For 11 crystals of space group P4/mmm that contain molybdenum, the elastic constant C33, Fermi velocity, elastic constant C44 and minimum optical phonon frequency were obtained from PBEsol calculations carried out with VASP, and the results are collected in the following table.

```
crystal	C33 (GPa)	mean Fermi velocity (×10⁵ m/s)	C44 (GPa)	min. optical phonon at Γ (cm⁻¹)
NbMo3	461.0	7.316	91	170
TaMo3	459.3	6.930	100	130
Co2AgMo	295.4	2.278	101	78
ZrMoCN	559.7	5.967	122	144
FePt2Mo	405.2	4.471	157	93
NbMoC2	721.3	6.942	163	169
ZrMoC2	660.5	6.362	167	175
AlIrMo2	282.8	2.766	169	122
HfMoC2	679.1	6.703	171	165
PtWMo2	392.5	6.041	193	127
Rh2WMo	518.3	7.146	206	127
```

Of all the entries, ZrMoC2 shows the highest minimum optical phonon frequency (175 cm⁻¹) and Co2AgMo the lowest (78 cm⁻¹). As a rule, those crystals whose minimum optical phonon frequency is higher also have an elastic constant C33 that is higher. An exception is NbMo3 compared with ZrMoCN. Its minimum optical phonon frequency is higher: 170 cm⁻¹ versus 144 cm⁻¹. Its elastic constant C33 is lower: 461.0 GPa versus 559.7 GPa. A further counterexample is provided by ZrMoC2 and NbMoC2. Although the minimum optical phonon frequency of ZrMoC2 is higher (175 cm⁻¹ against 169 cm⁻¹), its elastic constant C33 is lower, at 660.5 GPa as opposed to 721.3 GPa for NbMoC2. A mean minimum optical phonon frequency of 163 cm⁻¹ is found for the 4 entries that contain carbon, against 121 cm⁻¹ for the rest of the table.